## Calculated formation energy and bulk modulus of crystals that contain gallium

For 9 crystals that contain gallium, we calculated the formation energy and bulk modulus with PBEsol, using VASP 6.6.1. The results are collected in the table below.

| crystal | formation energy (eV/atom) | bulk modulus (GPa) |
|---|---|---|
| GaIn4As5 (R3m) | -0.2004 | 57.30 |
| AlGaInSb3 (Imm2) | -0.0822 | 49.18 |
| Ga4SbAs3 (Amm2) | -0.2373 | 63.73 |
| GaIr (CsCl type) | -0.4062 | 245.41 |
| AlGa3As2N2 (P-4m2) | -0.4097 | 112.64 |
| GaInTe5 (I-4) | -0.1991 | 20.99 |
| LiGaHg2Te4 (I-4) | -0.3566 | 34.95 |
| GaIn3SbAs2P (Pm) | -0.1674 | 56.45 |
| Al4Ga2SbAs5 (P3m1) | -0.3069 | 65.50 |

Looking at the formation energy, the largest value belongs to AlGaInSb3 (-0.0822 eV/atom) and the smallest to AlGa3As2N2 (-0.4097 eV/atom). As a rule, though not a strict one, the bulk modulus decreases as the formation energy increases. The trend does not hold for GaIn4As5 and LiGaHg2Te4. Although the formation energy of GaIn4As5 is higher (-0.2004 eV/atom versus -0.3566 eV/atom), its bulk modulus (57.30 GPa) is higher than that of LiGaHg2Te4 (34.95 GPa). AlGaInSb3 and GaInTe5 form a further exception. At -0.0822 eV/atom, AlGaInSb3 has a higher formation energy than GaInTe5, which reaches -0.1991 eV/atom. Its bulk modulus, however, is higher than that of GaInTe5, with 49.18 GPa against 20.99 GPa. GaIr (-0.4062 eV/atom) and AlGa3As2N2 (-0.4097 eV/atom) match closely in formation energy. Their bulk modulus, however, is 245.41 GPa and 112.64 GPa, respectively.